# Density of states near the Fermi level, distance to the site's neighbours and change in volume per atom calculated for iron-doped crystals that contain tin

The table below gives density of states near the Fermi level, distance to the site's neighbours and change in volume per atom for 13 iron-doped crystals that contain tin. All values were obtained from PBEsol calculations carried out in the unnamed code.

```
crystal	crystal structure	defect	DOS within 0.4 eV of the Fermi level (states/eV per atom)	mean distance to neighbours (Å)	change in volume (%)
Si7Ge2SnC6	Pm	Fe-doped, cell of 32 atoms	0.183	1.99	-0.66
Si2Ge3Sn	P3m1	Fe-doped, cell of 24 atoms	0.256	2.30	-4.02
CuSn	NiAs type	Fe-doped, cell of 32 atoms	0.379	2.58	-0.79
Cu3AuSn4	P-3m1	Fe-doped, cell of 32 atoms	0.383	2.61	-0.75
AuSn	NiAs type	Fe-doped, cell of 32 atoms	0.394	2.70	-1.87
InAuPd2Sn	P3m1	Fe-doped, cell of 30 atoms	0.460	2.76	-0.76
CoCuSn4	P4/mmm	Fe-doped, cell of 24 atoms	0.522	2.65	-1.82
MnCo2Sn	Heusler	Fe-doped, cell of 32 atoms	0.523	2.55	-0.13
HfCo2Sn	Heusler	Fe-doped, cell of 32 atoms	0.527	2.66	-0.09
Ni4CuAuSn2	R-3m	Fe-doped, cell of 32 atoms	0.575	2.80	0.36
CoSn2	I4/mcm	Fe-doped, cell of 24 atoms	0.619	2.70	-0.07
Ni9Sn2Sb	P4/mmm	Fe-doped, cell of 48 atoms	0.661	2.60	0.19
Co2AuSn	Pmmm	Fe-doped, +1% biaxial strain in the (100) plane, cell of 32 atoms	1.056	2.73	0.22
```

As a rule, though not without exceptions, the crystals with the higher densities of states near the Fermi level also show the larger changes in volume per atom. An example that departs from the trend is Fe-doped AuSn. Its density of states near the Fermi level of 0.394 states/eV per atom lies above the 0.183 states/eV per atom of Fe-doped Si7Ge2SnC6, yet its change in volume per atom is smaller: −1.87 % against −0.66 %. The change in volume per atom ranges from −4.02 % for Fe-doped Si2Ge3Sn to 0.36 % for Fe-doped Ni4CuAuSn2.